Effective hole mass, minimum direct gap and effective electron mass of crystals of three elements

Calculated effective hole mass, minimum direct gap and effective electron mass are given for 9 crystals of three elements. The calculations were done with PBE in ABINIT. The mean atomic mass is not a result of the calculations. It follows from the formula.

| crystal | hole mass (mₑ) | minimum direct gap (eV) | mean atomic mass (u) | electron mass (mₑ) |
|---|---|---|---|---|
| CaCN2 (R-3m) | 0.88 | 4.362 | 20 | 0.6 |
| ScAlN2 (P-4m2) | 1.95 | 2.944 | 25 | 0.6 |
| Sc5Al3N8 (P3m1) | 6.77 | 3.027 | 26 | 0.4 |
| Li3NbS4 (P-43m) | 2.13 | 3.056 | 30 | 2.0 |
| CaMgGe (half-Heusler) | 1.01 | 1.172 | 46 | 0.3 |
| ZnBeSe2 (I-42d) | 0.33 | 2.422 | 58 | 0.2 |
| LuGaO3 (P6_3/mmc) | 1.19 | 2.588 | 59 | 0.3 |
| Al3Ga2As5 (R3m) | 0.14 | 0.853 | 60 | 0.1 |
| LiAg3O2 (Ibam) | 0.58 | 0.760 | 60 | 1.2 |

The minimum direct gap ranges from 0.760 eV for LiAg3O2 to 4.362 eV for CaCN2. On the whole, the mean atomic mass is lower in crystals whose minimum direct gap is larger. The trend is not without exceptions.

Li3NbS4 is an exception. Its minimum direct gap is larger than that of ScAlN2 (3.056 eV against 2.944 eV). Yet its mean atomic mass, 30 u, is higher than that of ScAlN2, 25 u. Of these crystals, 3 contain nitrogen. Their mean minimum direct gap is 3.444 eV. For the others, it is 1.808 eV.